## Poisson's ratio, maximum zone-centre phonon frequency without LO shift and elastic constant C12, crystals of space group P4/mmm

The table lists Poisson's ratio, maximum zone-centre phonon frequency without LO shift and elastic constant C12 for 8 crystals of space group P4/mmm. All values are calculated with SevenNet-0 in SevenNet 0.13.0.

| crystal | Poisson's ratio | max. phonon at Γ, no LO shift (cm⁻¹) | C12 (GPa) |
|---|---|---|---|
| TiPbTeO2 | 0.35 | 313.96 | 141 |
| LaYAl2O6 | 0.26 | 784.39 | 130 |
| TaCo6W | 0.37 | 229.70 | 227 |
| Ba2Ca2Zn3HgO8 | 0.30 | 610.37 | 95 |
| AlCo2W | 0.40 | 308.22 | 205 |
| LuScAl2O6 | 0.30 | 880.22 | 128 |
| KGeI2Br | 0.28 | 64.33 | 6 |
| HfGeSO2 | 0.31 | 539.22 | 108 |

Elastic constant C12 and Poisson's ratio tend to rise together in this table. For LaYAl2O6 the elastic constant C12 is higher than for Ba2Ca2Zn3HgO8 (130 GPa, 95 GPa), but the Poisson's ratio is lower (0.26, 0.30). Poisson's ratio is highest for AlCo2W (0.40) and lowest for LaYAl2O6 (0.26). For the 5 crystals that contain oxygen, the mean Poisson's ratio is 0.30, compared with 0.35 for the rest.